# Calculated c-axis product of resistivity and mean free path and density of crystals that contain gold

We start from a table of 16 crystals that contain gold. For each one it gives the c-axis product of resistivity and mean free path and density, as calculated with r2SCAN in VASP.

```
crystal           c-axis product of resistivity and mean free path (×10⁻¹⁶ Ω m²)  density (g/cm³)
Au5Sn (R32)                                                                 15.7            16.58
AuPd2SnSb (P3m1)                                                            14.7            10.87
MgAu (P4/nmm)                                                               11.2            10.03
InAg2Au (P4/mmm)                                                            10.7            11.88
CuAu (P4/mmm)                                                                9.0            14.86
Ag2AuSb (P3m1)                                                              12.3            11.16
Ag2AuSn (P-6m2)                                                             12.9            11.30
AgAu2Sn (P-6m2)                                                              8.8            11.82
InCuAu2 (P-6m2)                                                             12.8            13.53
InAgAu2Sb (P3m1)                                                            14.6            10.88
InAuPd2Sn (P3m1)                                                            14.3            11.01
AgAu5 (R32)                                                                 10.3            17.23
AuPt (P4/mmm)                                                                9.9            19.89
AgAu2Sn (P4/mmm)                                                            11.7            13.29
Cu2AgAu (I4/mmm)                                                             8.3            12.38
InAu2SnSb (P3m1)                                                             9.5            10.17
```

The c-axis product of resistivity and mean free path does not follow the density in any clear way for these crystals.